We calculated the mean nearest-neighbour distance and density of states near the Fermi level of 7 crystals of space group P4/nmm with LDA, using CP2K 2026.2, and the results are listed below.

```
crystal,mean nearest-neighbour distance (Å),DOS within 0.2 eV of the Fermi level (states/eV per atom)
GeSO,2.24,0.5
SnSO,2.38,0.5
Zn2SeS,2.48,0.3
PbSO,2.48,0.7
ZrCuSi2,2.51,0.4
ZrCuSiAs,2.55,0.2
LaCuAs2,2.69,0.3
```

Among these crystals, PbSO has the highest density of states near the Fermi level (0.7 states/eV per atom) and ZrCuSiAs the lowest (0.2 states/eV per atom). Crystals with a larger mean nearest-neighbour distance tend to have a lower density of states near the Fermi level, though not in every case. An example that breaks the pattern: PbSO (mean nearest-neighbour distance 2.48 Å, density of states near the Fermi level 0.7 states/eV per atom) and GeSO (mean nearest-neighbour distance 2.24 Å, density of states near the Fermi level 0.5 states/eV per atom). Although the mean nearest-neighbour distance of PbSO is larger, its density of states near the Fermi level is higher. Taking only the 3 crystals that contain oxygen, the mean density of states near the Fermi level comes to 0.6 states/eV per atom. The rest of the table gives 0.3 states/eV per atom.